# Poisson's ratio and bulk modulus across a set of crystals of space group Pmmm

Here we look at 13 crystals of space group Pmmm. For each one, the Poisson's ratio and bulk modulus were computed with PET-OMAD-S, using UPET 0.3.1, and the results are collected in the table.

\begin{tabular}{lrr}
\hline
crystal & Poisson's ratio & bulk modulus (GPa) \\
\hline
Al2AsP & 0.3035 & 93.6 \\
Zn2PdPt & 0.3291 & 167.5 \\
YVB4 & 0.1971 & 192.7 \\
YNbB4 & 0.1575 & 206.7 \\
Ta2SiGe & 0.3437 & 175.6 \\
GaIn3Te4 & 0.3283 & 46.8 \\
Ta2AlCu & 0.3452 & 166.9 \\
NbPtSi2 & 0.3622 & 199.6 \\
ZrNbSi2 & 0.3448 & 149.6 \\
TiNbSiGe & 0.3388 & 145.2 \\
Sn3Pb3Te5S & 0.2862 & 43.2 \\
Hf2SiGe & 0.3555 & 124.1 \\
YTaB4 & 0.1655 & 217.4 \\
\hline
\end{tabular}

Of all the crystals listed, YTaB4 has the highest bulk modulus and Sn3Pb3Te5S the lowest bulk modulus, with 217.4 GPa and 43.2 GPa. If you look for a link between Poisson's ratio and bulk modulus here, you will not find a clear one.